# Computed formation energy, maximum atomic spin moment and degree of spin polarisation near the Fermi level for crystals that contain cobalt

The 12 crystals that contain cobalt in the table below were treated with WC in SIESTA, and their calculated formation energy, maximum atomic spin moment and degree of spin polarisation near the Fermi level are listed.

| crystal | formation energy (eV/atom) | max. spin moment of an atom (μB) | degree of spin polarisation (%) |
|---|---|---|---|
| MnFeCo3Pd3 (R-3m) | 0.050 | 3.5 | 59 |
| MnFeCo3Pt3 (R-3m) | -0.082 | 3.2 | 44 |
| MnFeCo3Ni3 (R-3m) | -0.021 | 2.8 | 18 |
| FeCo3 (Cu3Au type) | 0.019 | 2.6 | 65 |
| Li2CoGeO4 (P2/m) | -1.748 | 2.5 | 99 |
| BeCo3O4 (I-42m) | -1.194 | 2.4 | 52 |
| CoNi2 (P-3m1) | -0.005 | 1.7 | 73 |
| CoCu3 (Imm2) | 0.142 | 1.4 | 51 |
| In2Co2NiAu (P3m1) | 0.100 | 1.0 | 45 |
| CoCuAgSn (F-43m) | 0.230 | 0.8 | 39 |
| CoNi2Sn (F-43m) | 0.022 | 0.7 | 51 |
| CoMoSi4 (Cmmm) | -0.254 | 0.6 | 1 |

The data show no consistent trend linking the maximum atomic spin moment to the formation energy. In the series MnFeCo3Ni3 -0.021 eV/atom, MnFeCo3Pd3 0.050 eV/atom, MnFeCo3Pt3 -0.082 eV/atom, in which a single element is replaced by the next one down its group, the formation energy does not change monotonically. CoCuAgSn shows the highest formation energy (0.230 eV/atom) and Li2CoGeO4 the lowest (-1.748 eV/atom).